# Formation energy and mean nearest-neighbour distance in crystals of three elements, calculated values

The table lists the formation energy and mean nearest-neighbour distance of 16 crystals of three elements, calculated with PBEsol in Quantum ESPRESSO. The column of mean atomic mass is taken from the formula of each crystal.

```
crystal              formation energy (eV/atom)  mean nearest-neighbour distance (Å)  mean atomic mass (u)
Ru3PbO8 (C2/m)                            -1.02                                1.956                    53
Ta2MoN3 (P-62m)                           -1.09                                2.050                    83
ScBSb2 (Amm2)                              0.09                                2.388                    75
Si5GeN8 (R-3m)                            -0.97                                1.817                    23
VBeN2 (P6_3/mmc)                          -0.94                                1.938                    22
Mn3Zn4Ag (Cmmm)                            0.09                                2.600                    67
Ga3PN2 (R3)                               -0.33                                2.025                    45
Al3BiO6 (C2)                              -2.47                                1.774                    39
PdIrGe (P4/nmm)                           -0.26                                2.416                   124
AgAuPb8 (C222)                             0.02                                2.936                   196
Ta4Al3C6 (P6_3/mmc)                       -0.39                                2.092                    67
TaVO5 (Pmn2_1)                            -2.60                                1.791                    45
ZrHfN2 (P-3m1)                            -1.96                                2.252                    74
Al3Co2Rh (P-3m1)                          -0.73                                2.456                    50
ScNbSi4 (F222)                            -0.57                                2.587                    42
Sn2SeS3 (R-3m)                            -0.41                                2.596                    69
```

Where the formation energy is higher, the mean nearest-neighbour distance is usually larger as well. ScBSb2 has a higher formation energy than Sn2SeS3 (0.09 eV/atom against -0.41 eV/atom). Its mean nearest-neighbour distance, at 2.388 Å, is nevertheless smaller than the 2.596 Å of Sn2SeS3. Of the crystals listed, AgAuPb8 has the largest mean nearest-neighbour distance, at 2.936 Å, and Al3BiO6 the smallest, at 1.774 Å.